**Computed volume per atom and density for crystals that contain zinc**

The table lists the volume per atom and density of 8 crystals that contain zinc, as calculated with PBE+D3(BJ) in VASP. The mean atomic mass was obtained from the formula, not from the calculations.

| crystal | volume per atom (Å³) | mean atomic mass (u) | density (g/cm³) |
|---|---|---|---|
| ZnIn2Te4 (I-4) | 32.9 | 115.1 | 5.80 |
| ZnS (wurtzite) | 19.5 | 48.7 | 4.15 |
| Zn3Ge2P6 (R-3m) | 18.0 | 47.9 | 4.41 |
| ZnS (P3_221) | 17.6 | 48.7 | 4.60 |
| ZnAu (CsCl type) | 15.5 | 131.2 | 14.05 |
| ZnRe (WC type) | 14.2 | 125.8 | 14.71 |
| ZnCu (CsCl type) | 12.4 | 64.5 | 8.63 |
| ZnNi (CsCl type) | 11.6 | 62.0 | 8.86 |

In general, the volume per atom is smaller where the density is higher. One exception is given by ZnIn2Te4 and Zn3Ge2P6, with values of density of 5.80 g/cm³ and 4.41 g/cm³ and values of volume per atom of 32.9 Å³ and 18.0 Å³. Here the crystal with the higher density, ZnIn2Te4, has the larger volume per atom. That ZnIn2Te4 is denser than Zn3Ge2P6 despite a larger volume per atom is due to the mass of its atoms. On average they weigh 115.1 u, compared with 47.9 u in Zn3Ge2P6, and density is mean atomic mass over volume per atom.